Calculated with PBEsol in GPAW, the work function and density of states near the Fermi level of 14 films that contain gallium are summarized in the following table. Prior to these calculations, all structures were relaxed with PBE.

```
crystal            crystal structure                     film  work function (eV)  DOS within 0.2 eV of the Fermi level (states/eV per atom)
HfGa(11-20)                  WC type                    7.8 Å                3.31                                                       0.85
Zr3Hf2Ga(11-20)                    –  10 Å, Ga at the surface                3.67                                                       1.27
Y2GaSn2As(010)                  Amm2                    6.6 Å                3.86                                                       0.71
GaHg2PtPb2(11-20)               R-3m                    4.7 Å                3.86                                                       0.54
Hf2Ga(101)                    I4/mcm                    4.2 Å                3.99                                                       1.27
Ti2AlGa(110)                  P4/mmm                    8.0 Å                4.11                                                       1.11
HfGa2Co3(110)                      –  12 Å, Hf at the surface                4.22                                                       0.65
YGa2(11-20)                   P6/mmm                   12.7 Å                4.34                                                       0.64
Ga3Ni2(0001)                   P-3m1                    4.9 Å                4.67                                                       0.56
TiGa2Co3(110)                      –  12 Å, Ti at the surface                4.70                                                       0.83
GaPt(001)                      P2_13                    5.0 Å                4.88                                                       0.45
AlGa2Co3(110)                      –  12 Å, Al at the surface                4.94                                                       0.60
GaAuAsP(11-20)                   R3m                    3.9 Å                5.21                                                       0.42
Ga3In3Bi4P2(001)                   –   15 Å, P at the surface                5.24                                                       0.42
```

With few exceptions, the density of states near the Fermi level is lower where the work function is larger. One departure from this trend involves TiGa2Co3(110) and GaHg2PtPb2(11-20): although the work function of TiGa2Co3(110) is larger (4.70 eV versus 3.86 eV), its density of states near the Fermi level, 0.83 states/eV per atom, is higher than that of GaHg2PtPb2(11-20), 0.54 states/eV per atom. Of all entries, Ga3In3Bi4P2(001) has the largest work function (5.24 eV) and HfGa(11-20) the smallest (3.31 eV). The 4 crystals that contain hafnium have a mean work function of 3.80 eV, compared with 4.58 eV for the rest.